### Computed density and volume per atom of crystals of two elements

For 9 crystals of two elements I ran vdW-DF calculations in VASP. The table gives the resulting density and volume per atom. The mean atomic mass is not a calculated result. It follows from the formula.

| crystal | mean atomic mass (u) | density (g/cm³) | volume per atom (Å³) |
|---|---|---|---|
| HgTe (zinc blende) | 164 | 6.94 | 39.2 |
| LaTe (rock salt) | 133 | 6.18 | 35.8 |
| Au2Pb (cubic Laves) | 200 | 14.01 | 23.8 |
| ScS (rock salt) | 39 | 3.45 | 18.6 |
| ScF3 (ReO3 type) | 25 | 2.45 | 17.3 |
| TiCo3 (Cu3Au type) | 56 | 7.71 | 12.1 |
| TiO2 (P4_2/mnm) | 27 | 4.04 | 10.9 |
| TiO (WC type) | 32 | 5.24 | 10.1 |
| MgO2 (Pa-3) | 19 | 3.13 | 10.0 |

Crystals with a higher mean atomic mass mostly have a higher density too. HgTe and TiCo3 go against this. HgTe has the higher mean atomic mass (164 u against 56 u), yet its density is lower: 6.94 g/cm³ against 7.71 g/cm³. Why is HgTe less dense than TiCo3 despite heavier atoms? Density is mean atomic mass divided by volume per atom, and each atom of HgTe occupies more space: 39.2 Å³ against 12.1 Å³. The density ranges from 2.45 g/cm³ for ScF3 to 14.01 g/cm³ for Au2Pb.